I ran PBE+D3 calculations in CP2K for 11 crystals of four elements, and the table gives the density, formation energy and mean nearest-neighbour distance that came out of them. The mean atomic mass is not a result of the calculations. It follows from the formula.

| crystal | structure | density (g/cm³) | formation energy (eV/atom) | mean atomic mass (u) | mean nearest-neighbour distance (Å) |
|---|---|---|---|---|---|
| Zn5Hg2TeS6 | R3m | 5.5 | −0.616 | 74.86 | 2.3948 |
| AlBSbN | P-6m2 | 4.0 | 0.346 | 43.39 | 2.0104 |
| In4Te2SeS | P3m1 | 5.3 | −0.497 | 103.19 | 2.7372 |
| Al2In3SbAs4 | R3m | 4.9 | −0.254 | 81.99 | 2.5889 |
| Cu3BiP2Cl2 | Fmm2 | 5.4 | −0.147 | 66.56 | 2.3331 |
| GaHgTeSe | P-6m2 | 6.2 | −0.166 | 119.22 | 2.5927 |
| Ga3InSb2As2 | Cmm2 | 5.3 | −0.209 | 89.67 | 2.5851 |
| Cd2Hg2SeS3 | P3m1 | 6.2 | −0.433 | 100.14 | 2.5710 |
| Si2GeSnSe8 | Pmmm | 5.1 | −0.009 | 73.27 | 2.5162 |
| RbInCu2O4 | Amm2 | 5.6 | −0.721 | 48.92 | 2.0138 |
| GaIn5Sb5As | Cm | 5.5 | −0.135 | 110.63 | 2.7531 |

I find the largest mean nearest-neighbour distance for GaIn5Sb5As, 2.7531 Å, and the smallest for AlBSbN, 2.0104 Å. As a tendency, the mean atomic mass and the mean nearest-neighbour distance rise together in this table. The tendency does not hold for Cd2Hg2SeS3 and Al2In3SbAs4. The mean atomic mass of Cd2Hg2SeS3 is 100.14 u and that of Al2In3SbAs4 is 81.99 u, but the mean nearest-neighbour distance of Cd2Hg2SeS3, 2.5710 Å, is smaller than the 2.5889 Å of Al2In3SbAs4.